**Crystals of space group Cmc2_1 that contain phosphorus, with calculated lattice parameter c and bulk modulus**

The table lists 6 crystals of space group Cmc2_1 that contain phosphorus with their lattice parameter c and bulk modulus. All values were calculated with PBEsol in VASP.

```
crystal  c (Å)  bulk modulus (GPa)
Al3P2N   5.805              114.44
B3P2N    4.912              204.05
Al3As2P  6.502               77.01
Si2P2O   5.802               35.42
B3AsP2   5.371              159.97
Al3PN2   5.333              151.47
```

Among these crystals, the bulk modulus is highest for B3P2N (204.05 GPa). It is lowest for Si2P2O (35.42 GPa). As a rule, a higher bulk modulus comes with a smaller lattice parameter c. The trend is clear but not strict.

Al3P2N and Si2P2O go against this tendency. Al3P2N has the higher bulk modulus of the two (114.44 GPa against 35.42 GPa). Yet its lattice parameter c is larger (5.805 Å against 5.802 Å). For the 3 crystals that contain nitrogen, the bulk modulus averages 156.65 GPa. For all others it averages 90.80 GPa.